Listed below are the electron affinity, minimum direct gap and ionisation energy of 9 films with (11-20) faces, as calculated using PBE+D3(BJ) and the CP2K code. The crystal structures had previously been relaxed with LDA.

| crystal | crystal structure | film | electron affinity (eV) | minimum direct gap (eV) | ionisation energy (eV) |
|---|---|---|---|---|---|
| LiBSe2(11-20) | P3m1 | 8.8 Å | 3.2 | 1.278 | 4.43 |
| Al4C3(11-20) | R-3m | 6.6 Å | 3.2 | 1.704 | 4.63 |
| GaInSb2(11-20) | R3m | 4.4 Å | 3.8 | 1.348 | 4.84 |
| ZnTe(11-20) | wurtzite | 8.5 Å | 2.8 | 2.293 | 5.07 |
| Hg2TeSe(11-20) | P3m1 | 8.9 Å | 4.3 | 0.845 | 5.11 |
| Hg3TeS2(11-20) | P3m1 | 8.5 Å | 4.4 | 0.745 | 5.13 |
| ZnSiN2(11-20) | R3m | 4.5 Å | 4.5 | 1.427 | 5.50 |
| Cd2TeS(11-20) | P3m1 | 6.5 Å | 3.6 | 1.937 | 5.55 |
| La2AlGaO6(11-20) | R-3 | 10.8 Å | 2.8 | 3.440 | 6.24 |

For most of the crystals, a larger electron affinity goes together with a smaller minimum direct gap. An exception is ZnSiN2(11-20): its electron affinity (4.5 eV) is larger than that of LiBSe2(11-20) (3.2 eV), yet its minimum direct gap (1.427 eV) is larger than that of LiBSe2(11-20) (1.278 eV).